# Crystals that contain tungsten: density, mean nearest-neighbour distance and formation energy

In the following table, 10 crystals that contain tungsten are compared by their density, mean nearest-neighbour distance and formation energy. These values come from calculations with LDA in SIESTA. The mean atomic mass is included for comparison. It is found from the formula rather than from the calculations. With LDA, the volumes usually come out a little smaller than the measured values, so the densities are a little too high.

| crystal | density (g/cm³) | mean nearest-neighbour distance (Å) | formation energy (eV/atom) | mean atomic mass (u) |
|---|---|---|---|---|
| NbWO5 (I4mm) | 4.70 | 1.861 | -2.5421 | 51.0 |
| NbWO4 (Cmmm) | 8.48 | 1.980 | -2.6566 | 56.8 |
| WSe2 (P6_3/mmc) | 9.55 | 2.534 | -0.5295 | 113.9 |
| V3W (P4/mmm) | 10.46 | 2.590 | -0.0418 | 84.2 |
| AgW (Pmma) | 15.48 | 2.672 | 0.6196 | 145.9 |
| TiW (Fd-3m) | 12.52 | 2.712 | -0.0681 | 115.9 |
| TaW3Te8 (Imm2) | 9.92 | 2.726 | -0.0656 | 146.1 |
| NbWTe4 (Cm) | 8.77 | 2.730 | -0.2135 | 131.2 |
| Ta2WMo (Heusler) | 16.56 | 2.755 | -0.1575 | 160.4 |
| NbW (R-3m) | 13.79 | 2.769 | 0.4471 | 138.4 |

Of the crystals in the table, NbW has the largest mean nearest-neighbour distance, at 2.769 Å, and NbWO5 has the smallest mean nearest-neighbour distance, at 1.861 Å. Crystals with a larger mean nearest-neighbour distance mostly have a higher mean atomic mass as well, although this is a tendency and not a strict rule.

NbWTe4 departs from this tendency: its mean nearest-neighbour distance is larger than that of AgW (2.730 Å against 2.672 Å), yet its mean atomic mass is lower (131.2 u against 145.9 u). A further exception is NbW. Its mean nearest-neighbour distance is larger than that of TaW3Te8 (2.769 Å compared with 2.726 Å), yet its mean atomic mass (138.4 u) is lower than that of TaW3Te8 (146.1 u).